Let's start with the table. It holds the density and mean nearest-neighbour distance of 10 crystals that contain caesium, all computed with PBE+D3 in GPAW 26.7.0.

```
crystal                    density (g/cm³)  mean nearest-neighbour distance (Å)
CsBaI3 (cubic perovskite)             3.66                                3.606
CsBr (CsCl type)                      4.17                                3.803
CsSnI3 (cubic perovskite)             4.34                                3.373
CsCdBr3 (P6_3/mmc)                    4.53                                3.021
CsGeI3 (cubic perovskite)             4.56                                3.237
CsKBr2 (P4/mmm)                       3.64                                3.665
CsAuO (Cmcm)                          6.08                                2.374
CsAgO (Cmcm)                          4.62                                2.374
CsPbI3 (cubic perovskite)             4.74                                3.421
CsSrI3 (cubic perovskite)             3.86                                3.449
```

As a rough pattern, crystals with a larger mean nearest-neighbour distance tend to have a lower density, though not every pair follows it. CsPbI3 and CsCdBr3 go against the trend. CsPbI3 has the larger mean nearest-neighbour distance of the two (3.421 Å versus 3.021 Å), but its density of 4.74 g/cm³ is higher than the 4.53 g/cm³ we get for CsCdBr3. The density is highest for CsAuO (6.08 g/cm³) and lowest for CsKBr2 (3.64 g/cm³).